### Computed volume per atom and Young's modulus for crystals of four elements

I ran PET-OMat-S calculations in UPET 0.3.1 for 11 crystals of four elements, and the table below gives the volume per atom and Young's modulus that came out of them. The column with the mean atomic mass needs no calculation, as it is fixed by the formula.

| crystal | volume per atom (Å³) | Young's modulus (GPa) | mean atomic mass (u) |
|---|---|---|---|
| HfVSi8C10 (Cm) | 11.12 | 287.1 | 28.71 |
| V2FeAuO7 (C2) | 13.55 | 97.8 | 42.43 |
| CoIrW2Mo4 (Pm) | 15.15 | 264.7 | 125.33 |
| NaNbSO2 (P4/mmm) | 15.90 | 187.3 | 35.99 |
| Al9CdCoMo (P-6m2) | 16.75 | 50.2 | 42.51 |
| HgSiPN (P3m1) | 17.69 | 86.5 | 68.41 |
| Ga5InAs2P4 (Cm) | 22.67 | 101.9 | 61.43 |
| Al5InAs5P (Cm) | 23.95 | 95.2 | 54.61 |
| Mg5TeSe2S2 (I-4m2) | 26.67 | 41.6 | 47.12 |
| Al4Ga2Sb3As3 (Pm) | 26.83 | 80.0 | 69.79 |
| GaIn2Sb2As (Pmn2_1) | 31.89 | 58.6 | 102.97 |

HfVSi8C10 comes out with the highest Young's modulus in the table (287.1 GPa), and Mg5TeSe2S2 with the lowest Young's modulus (41.6 GPa). The Young's modulus tends to move opposite to the volume per atom, in the sense that crystals whose volume per atom is larger mostly have a lower Young's modulus.

An example that does not follow the pattern is Al5InAs5P, whose volume per atom of 23.95 Å³ exceeds the 16.75 Å³ of Al9CdCoMo, while the Young's modulus of Al5InAs5P (95.2 GPa) is higher than that of Al9CdCoMo (50.2 GPa). I also found NaNbSO2 and V2FeAuO7 running the other way. The volume per atom of NaNbSO2 is larger than that of V2FeAuO7, 15.90 Å³ versus 13.55 Å³, and yet the Young's modulus of NaNbSO2 is higher, at 187.3 GPa versus 97.8 GPa.